Band gaps of crystals of space group Cm that contain selenium

This table holds the band gaps that I calculated for 7 crystals of space group Cm that contain selenium. The calculations were done with LDA in VASP 6.6.1. Before these calculations, I had relaxed the crystal structures with PBE. The mean atomic mass is given by the formula and was not part of the calculations.

```
crystal     mean atomic mass (u)  band gap (eV)
InAgHg2Se4                 117.5          0.000
Sn2Sb2Se5                   97.3          0.000
Zn2InAgSe4                  83.7          0.000
Ge3SnTe3Se                  99.8          0.243
Cd4SeS3                     78.1          0.636
Zn2CdSe2S                   72.2          0.738
Zn3CdSeS3                   60.5          1.213
```

The mean atomic mass and the band gap tend to move in opposite directions: a higher mean atomic mass usually comes with a smaller band gap. An exception is Ge3SnTe3Se: its mean atomic mass (99.8 u) is higher than that of Zn2InAgSe4 (83.7 u), yet its band gap (0.243 eV) is larger than that of Zn2InAgSe4 (0.000 eV). The mean band gap is 0.862 eV for the 3 crystals that contain sulfur and 0.061 eV for those that do not.